The maximum zone-centre phonon frequencies without LO shift of crystals of space group C2/m from calculations

For 9 crystals of space group C2/m, we compute the maximum zone-centre phonon frequencies without LO shift with MACE-MPA-0+D3(BJ), using MACE, and collect the results in the table below. We obtain the mean atomic mass from the formula, not from the calculations.

```
crystal    max. phonon at Γ, no LO shift (cm⁻¹)  mean atomic mass (u)
InCuBr4                                  197.45                  83.0
MgGeO3                                   790.35                  29.0
HgSiO3                                   918.35                  55.3
ZnCdCl4                                  244.45                  53.3
ZnSnO3                                   646.26                  46.4
Sc2O3                                    642.01                  27.6
AlGaO3                                   777.80                  28.9
Sc2S3                                    377.46                  37.2
LaTaSn2O6                                749.90                  65.3
```

We find no clear connection between the maximum zone-centre phonon frequency without LO shift and the mean atomic mass of these crystals. HgSiO3 has the highest maximum zone-centre phonon frequency without LO shift in the table (918.35 cm⁻¹), and InCuBr4 has the lowest maximum zone-centre phonon frequency without LO shift (197.45 cm⁻¹). Averaged over the 6 crystals that contain oxygen, the maximum zone-centre phonon frequency without LO shift is 754.11 cm⁻¹. For the remaining crystals, the mean is 273.12 cm⁻¹.